## Single layers that contain sulfur, ionisation energy, minimum direct gap and electron affinity

This entry lists 7 single layers that contain sulfur together with their ionisation energy, minimum direct gap and electron affinity, which I obtained from LAK calculations in VASP. Before these calculations I relaxed the structures with PBE+D3(BJ).

```
crystal,ionisation energy (eV),minimum direct gap (eV),electron affinity (eV)
InS,6.795,2.684,4.192
HfS2,6.824,2.679,5.007
SnS2,7.239,2.506,4.984
PtS2,6.756,2.342,4.542
ZrHf2S6,6.834,2.265,5.099
WMoS4,6.041,1.971,4.071
MoS2,6.165,1.947,4.218
```

The ionisation energy ranges from 6.041 eV for WMoS4 to 7.239 eV for SnS2. Crystals with a larger electron affinity mostly have a higher ionisation energy as well, though not without exceptions. An exception I find is HfS2, whose electron affinity (5.007 eV) is larger than that of SnS2 (4.984 eV) while its ionisation energy (6.824 eV) is lower than that of SnS2 (7.239 eV).